### Table of Young's modulus, density and elastic constant C44 for crystals that contain bismuth

The Young's modulus, density and elastic constant C44 below were calculated for 12 crystals that contain bismuth with PET-OMat-S, using UPET. Mean atomic mass is fixed by the formula and is not a result of the calculations.

| crystal | mean atomic mass (u) | Young's modulus (GPa) | density (g/cm³) | C44 (GPa) |
|---|---|---|---|---|
| AuBi (NiAs type) | 202.97 | 17.0 | 12.831 | 15 |
| PtBi4 (P4/nbm) | 206.20 | 43.9 | 11.966 | 8 |
| Cu2AuBi3 (P-3m1) | 158.50 | 47.4 | 11.248 | 23 |
| InNi3Bi (P-6m2) | 99.98 | 100.6 | 9.942 | 38 |
| YPbBi2 (P4/mmm) | 178.52 | 35.8 | 9.765 | 18 |
| TiCoBi (half-Heusler) | 105.26 | 151.0 | 9.556 | 47 |
| InNi2BiSb2 (R3m) | 114.12 | 53.3 | 8.556 | 24 |
| SrZrPd2Bi2 (R3m) | 134.94 | 72.0 | 8.516 | 25 |
| Bi2TeSe (R-3m) | 156.13 | 40.9 | 8.510 | 35 |
| YCd4BiO4 (P4/mmm) | 81.15 | 62.2 | 7.039 | 28 |
| NaLaBiI (P4/mmm) | 124.44 | 40.9 | 5.678 | 9 |
| Na3BiO4 (I-42m) | 42.74 | 42.2 | 3.995 | 25 |

The highest Young's modulus belongs to TiCoBi at 151.0 GPa, the lowest Young's modulus to AuBi at 17.0 GPa. Where the elastic constant C44 is higher, the Young's modulus is usually higher too. Not all crystals follow this. Bi2TeSe has a higher elastic constant C44 than InNi2BiSb2 (35 GPa against 24 GPa) but a lower Young's modulus (40.9 GPa against 53.3 GPa).